In this experiment 11 crystals of three elements were calculated with PBEsol in Quantum ESPRESSO, and their density and mean nearest-neighbour distance are set out below.

| crystal | structure | density (g/cm³) | mean nearest-neighbour distance (Å) |
|---|---|---|---|
| Ta2W2Mo3 | C2/m | 15.12 | 2.729 |
| Ag2PdO2 | Immm | 8.83 | 2.128 |
| ZnWO4 | P2/c | 7.93 | 1.878 |
| HfNb3O8 | Cmmm | 6.81 | 2.035 |
| BaCdO2 | P4/mmm | 6.76 | 2.571 |
| GaB2As3 | P3m1 | 5.33 | 2.126 |
| RbCuF3 | cubic perovskite | 5.13 | 2.195 |
| Ga7P5N2 | R3m | 4.55 | 2.185 |
| NbAl10Mo | R-3 | 4.08 | 2.709 |
| KCuO2 | C2/m | 3.84 | 2.044 |
| AlInP2 | I-42d | 3.73 | 2.411 |

Of the crystals in the table, Ta2W2Mo3 has the largest mean nearest-neighbour distance, at 2.729 Å, and ZnWO4 the smallest, at 1.878 Å. Ordering the crystals by density does not bring the mean nearest-neighbour distance into any recognisable order.